For 12 crystals of three elements, we calculate the density and mean nearest-neighbour distance with PET-OMat-S+D3(BJ), running the calculations in UPET 0.3.1, and collect the results in the table below.

```
crystal  structure  density (g/cm³)  mean nearest-neighbour distance (Å)
LiAuTe4       P2/c              7.3                                2.708
La2MgO4     I4/mmm              6.4                                2.126
SrAgAs    P6_3/mmc              6.2                                2.848
ZnSnO2          Pm              6.0                                2.073
BaMg2P2      P-3m1              3.4                                2.736
Ta3B3N8         Pm              7.4                                1.695
AlB5N6        P3m1              3.5                                1.575
Al3InP4       Amm2              3.1                                2.378
AlB7N8          Cm              2.4                                1.462
Ga2AsP        C2/m              4.7                                2.359
GaInS3      Cmc2_1              4.2                                2.341
RbNa5S6       Amm2              2.3                                2.506
```

We find no obvious pattern linking the mean nearest-neighbour distance to the density across the table.